The change in volume per atom and density of states near the Fermi level given here for 14 point defects in crystals that contain iridium are calculated values, obtained with PBEsol in Quantum ESPRESSO.

```
crystal     crystal structure                                                                 defect  change in volume (%)  DOS within 0.4 eV of the Fermi level (states/eV per atom)
Ir3WO8                    R-3                                                                12.5% N                   0.0                                                       0.25
Ni2PtIrSi4                 Pm                                                               12.5% As                   1.8                                                       0.29
LaIrGe3                  I4mm                                                               6.67% Si                  -0.6                                                       0.31
BaIr2B2                I4/mmm                                             Cl-doped, cell of 25 atoms                   2.9                                                       0.32
RhIrO4                 Pmn2_1                                                                12.5% N                   0.3                                                       0.43
Ir3RuO8                  Cmmm                                                                12.5% F                   2.2                                                       0.47
Ti3IrSi4                   Pm                                             Al-doped, cell of 32 atoms                   0.6                                                       0.56
YIr2              cubic Laves                                             Cu-doped, cell of 24 atoms                  -0.7                                                       0.68
PdIr2W                  P-6m2  Pt-doped, +0.75% biaxial strain in the (0001) plane, cell of 36 atoms                   0.0                                                       0.76
SrIr2                I4_1/amd                          25% La, −1% biaxial strain in the (001) plane                   0.1                                                       0.83
Ir3Ru7                   P3m1                                                               4.76% Mn                  -0.6                                                       0.85
IrMo3                   Pm-3n                                                                 25% Pt                   0.2                                                       1.05
PtIr3                    Pmmn                                                                 25% Au                   0.8                                                       1.08
PtIr                     Pmmn                                             Au-doped, cell of 32 atoms                   0.4                                                       1.16
```

The change in volume per atom and the density of states near the Fermi level vary largely independently of each other in the table. The density of states near the Fermi level ranges from 0.25 states/eV per atom for Ir3WO8 with 12.5% N to 1.16 states/eV per atom for Au-doped PtIr. The 3 crystals that contain oxygen have a mean density of states near the Fermi level of 0.38 states/eV per atom, against 0.72 states/eV per atom for the remaining ones.